**Density, maximum zone-centre phonon frequency without LO shift and formation energy of crystals that contain bromine**

The table below lists the density, maximum zone-centre phonon frequency without LO shift and formation energy of 18 crystals that contain bromine, all calculated with PET-MAD-S 1.6+D3(BJ) in UPET 0.3.1. Whether all of these crystals can be made is not something these calculations answer, and a few exist only on paper.

| crystal | structure | density (g/cm³) | max. phonon at Γ, no LO shift (cm⁻¹) | formation energy (eV/atom) |
|---|---|---|---|---|
| Mg2BrCl3 | P3m1 | 2.8 | 385.13 | -2.1406 |
| Cs2Ca2BrCl5 | Cmmm | 3.1 | 282.86 | -2.6544 |
| Cs2Ba2Br3Cl3 | Pmm2 | 3.3 | 233.60 | -2.5464 |
| Ti2BrN2Cl | Pmm2 | 3.8 | 645.23 | -1.8048 |
| AlCuBr2Cl2 | Cm | 3.9 | 382.41 | -1.1934 |
| Zn2BrCl3 | P3m1 | 4.0 | 271.59 | -1.3347 |
| Al2Se2BrCl | Pmm2 | 4.0 | 398.11 | -1.2436 |
| MgZnBr4 | P2/m | 4.4 | 286.96 | -1.5367 |
| Cs2Cd2Br3Cl3 | Pmm2 | 4.5 | 251.60 | -1.7455 |
| LiAsBr4 | R-3m | 4.6 | 266.31 | -0.7423 |
| ZnGeBr6 | R3 | 4.7 | 246.32 | -0.9053 |
| CuAgBrCl | P3m1 | 5.0 | 247.67 | -0.5102 |
| LiBiBr4 | R-3m | 5.3 | 227.89 | -0.9804 |
| CuAgBr2 | P-4m2 | 5.7 | 154.89 | -0.3849 |
| AuBiBr4 | Cmmm | 6.1 | 184.30 | -0.6464 |
| Sn2BrN | Pmn2_1 | 6.1 | 468.58 | -0.2159 |
| Ag5Br4F | I4/mmm | 6.3 | 227.01 | -0.6195 |
| MoAsBr | R3m | 6.8 | 315.68 | -0.3602 |

When we compare the density with the formation energy, we see that a higher density usually comes with a higher formation energy. This does not hold for Cs2Cd2Br3Cl3 and AlCuBr2Cl2, though: the density of Cs2Cd2Br3Cl3 is higher (4.5 g/cm³ compared with 3.9 g/cm³), yet its formation energy is lower than that of AlCuBr2Cl2 (-1.7455 eV/atom compared with -1.1934 eV/atom).